Calculations with PBEsol in the unnamed code gave the minimum optical phonon frequency, Drude plasma energy, c-axis product of resistivity and mean free path and bulk modulus of 19 crystals that contain niobium, which are listed here.

```
crystal   structure  min. optical phonon at Γ (cm⁻¹)  Drude plasma energy (eV)  c-axis product of resistivity and mean free path (×10⁻¹⁶ Ω m²)  bulk modulus (GPa)
NbCo2Ru      P4/mmm                           162.67                       5.4                                                           5.508              272.16
TiNbAl2       I-4m2                           178.77                       3.8                                                          10.775              135.72
Nb2V         I4/mmm                           172.22                       7.4                                                           5.821              183.43
Ti2NbRu3     P4/mmm                           105.65                       4.1                                                          25.037              242.10
NbCo2Cu      P4/mmm                           145.32                       2.6                                                          19.064              220.98
TiTaNbC3       I4mm                           166.31                       6.5                                                           8.537              311.53
NbCuPtRu       P4mm                           128.64                       3.0                                                          24.819              245.09
NbN       NiAs type                           176.25                       3.5                                                          16.079              342.15
NbPtRu2      P4/mmm                           133.10                       6.0                                                           9.203              299.50
TiNbMoC2        R3m                           152.24                       4.1                                                          14.670              243.96
TaNb2CN2      P-6m2                           134.04                       4.0                                                          45.206              325.64
TaNbAg2      P4/mmm                            93.94                       7.0                                                          13.386              171.66
HfNbN        P4/nmm                           121.28                       4.8                                                          17.342              223.86
NbPtRh2      P4/mmm                           123.34                       4.9                                                          11.064              285.28
TaNbMoP3       P3m1                           145.16                       3.5                                                          21.731              215.99
TiNbRu2      P4/mmm                           142.17                       4.9                                                          11.854              245.08
NbVC          I-4m2                           180.55                       3.4                                                          16.095              204.11
NbVCS           R3m                           204.83                       4.0                                                          27.917              204.72
Nb2AsP        P-6m2                           209.38                       2.1                                                          32.087              186.20
```

Crystals with a larger c-axis product of resistivity and mean free path tend to have a lower Drude plasma energy. TaNb2CN2 and NbCo2Cu run against this tendency: TaNb2CN2 has the larger c-axis product of resistivity and mean free path (45.206 ×10⁻¹⁶ Ω m² against 19.064 ×10⁻¹⁶ Ω m²), yet its Drude plasma energy is higher (4.0 eV against 2.6 eV). The c-axis product of resistivity and mean free path ranges from 5.508 ×10⁻¹⁶ Ω m² for NbCo2Ru to 45.206 ×10⁻¹⁶ Ω m² for TaNb2CN2. Averaged over the 3 crystals that contain nitrogen, the c-axis product of resistivity and mean free path is 26.209 ×10⁻¹⁶ Ω m², against 16.098 ×10⁻¹⁶ Ω m² for the rest.